### Table of volume per atom and band gap on the k-point mesh for crystals that contain rubidium

For 10 crystals that contain rubidium I calculated the volume per atom and band gap on the k-point mesh with PBE+U, using VASP 6.6.1. The results are in the table below. A gap below 0.1 eV counts as zero. I took the mean atomic mass straight from the formula, not from the calculations.

```
crystal	volume per atom (Å³)	gap on the k-point mesh (eV)	mean atomic mass (u)
RbTiV2O7 (P2/c)	13.55	0.00	32
RbVAgF6 (Imma)	17.13	0.00	40
Rb2Nb4V2O13 (C2/m)	14.88	0.20	41
RbVPtF6 (Imma)	17.08	0.60	49
RbSrVO3 (Cmce)	17.89	1.69	45
Rb3MnO3 (P2_1/c)	21.48	1.75	51
Rb6Cr2O7 (P2_1/c)	21.51	2.17	49
RbCr4F13 (I-4)	14.64	2.48	30
RbK2Mn3F9 (P6_3/mmc)	16.29	3.89	33
RbK2FeF6 (P2_1/c)	18.28	4.15	33
```

The largest volume per atom in the table belongs to Rb6Cr2O7 (21.51 Å³), the smallest to RbTiV2O7 (13.55 Å³). Sorting by volume per atom puts the crystals roughly, but not exactly, in order of rising mean atomic mass. RbK2FeF6 does not fit the trend. Compared with RbVPtF6, its volume per atom is larger (18.28 Å³ against 17.08 Å³), while its mean atomic mass is lower (33 u against 49 u). I would not tell RbVAgF6 and RbVPtF6 apart by volume per atom (17.13 Å³ and 17.08 Å³), but their mean atomic mass values, 40 u and 49 u, differ clearly.